## Point defects in crystals that contain tellurium: calculated change in volume per atom and substitution energy

Below are calculated values of the change in volume per atom and substitution energy for 16 point defects in crystals that contain tellurium, obtained with LDA in CP2K.

| crystal | crystal structure | defect | change in volume (%) | substitution energy (eV) |
|---|---|---|---|---|
| Al4TeSeS2 | P3m1 | Sn-doped, cell of 32 atoms | 0.93 | 1.79 |
| Sn2TeS3 | R-3m | P-doped, cell of 24 atoms | 0.78 | 1.73 |
| TiMo3Te5Se3 | P3m1 | As-doped, cell of 36 atoms | -0.23 | 1.17 |
| TiMoTe2S2 | P-6m2 | Br-doped, cell of 24 atoms | 2.33 | 1.15 |
| MoTeSe | P-6m2 | Br-doped, cell of 24 atoms | 0.58 | 0.77 |
| Sn3Te2Se | P-3m1 | As-doped, cell of 24 atoms | -1.07 | 0.72 |
| Sc2Ge3Te3Se3 | C2/m | As-doped, cell of 33 atoms | -0.52 | 0.69 |
| Cu3TeS3Cl | R3m | Br-doped, cell of 32 atoms | 0.72 | 0.30 |
| Bi2Sb4Te9 | P-1 | Se-doped, cell of 30 atoms | -0.99 | -0.10 |
| Sb2Te2Se | R-3m | S-doped, cell of 65 atoms | -0.25 | -0.11 |
| Bi2Te3 | R-3m | Se-doped, cell of 35 atoms | -0.83 | -0.18 |
| GeBi2Te4 | R-3m | Al-doped, cell of 28 atoms | -0.60 | -0.31 |
| GeSb2Te2Se2 | R3m | Al-doped, cell of 28 atoms | -0.65 | -0.43 |
| GeSb4Te7 | P-3m1 | Br-doped, cell of 36 atoms | -0.03 | -0.44 |
| GeSb2Te2S2 | R3m | Pb-doped, cell of 28 atoms | 0.05 | -0.48 |
| Sb4Te3Se3 | P-1 | Cl-doped, cell of 30 atoms | 1.04 | -0.59 |

No consistent trend links the change in volume per atom to the substitution energy in these data. Averaged over the 5 crystals that contain sulfur, the change in volume per atom is 0.96 %, whereas the remaining crystals average -0.32 %.

All defects are taken as neutral, with energies referred to atoms exchanged with the pure elements.